Results for films with (001) faces: work function, density of states near the Fermi level and mean nearest-neighbour distance

Calculations with PBEsol in GPAW yield the work function, density of states near the Fermi level and mean nearest-neighbour distance of 7 films with (001) faces, which the table collects.

```
crystal      crystal structure                     film  work function (eV)  DOS within 0.2 eV of the Fermi level (states/eV per atom)  mean nearest-neighbour distance (Å)
PtGe(001)                 Pnma                   15.2 Å               4.664                                                        0.4                               2.4854
TaSi2(001)                   –   8 Å, Si at the surface               4.153                                                        0.4                               2.5510
CaAg(001)                 Cmcm                    4.6 Å               3.169                                                        0.4                               2.8927
Y5Ru2(001)                C2/c                   10.7 Å               3.325                                                        0.8                               2.6973
Nb(001)                      –  10 Å, Nb at the surface               3.670                                                        1.0                               2.7580
NiIrGe(001)             P4/nmm                    6.1 Å               4.964                                                        1.1                               2.5354
Rh(001)                    fcc                   13.2 Å               5.175                                                        1.4                               2.6498
```

The mean nearest-neighbour distance and the work function mostly move in opposite directions: crystals with a larger mean nearest-neighbour distance usually show a smaller work function. Rh(001) and PtGe(001) depart from this pattern. The mean nearest-neighbour distance is larger for Rh(001) (2.6498 Å) than for PtGe(001) (2.4854 Å), yet the work function of Rh(001), at 5.175 eV, is larger than the 4.664 eV found for PtGe(001). The largest mean nearest-neighbour distance in the table belongs to CaAg(001), the smallest mean nearest-neighbour distance to PtGe(001).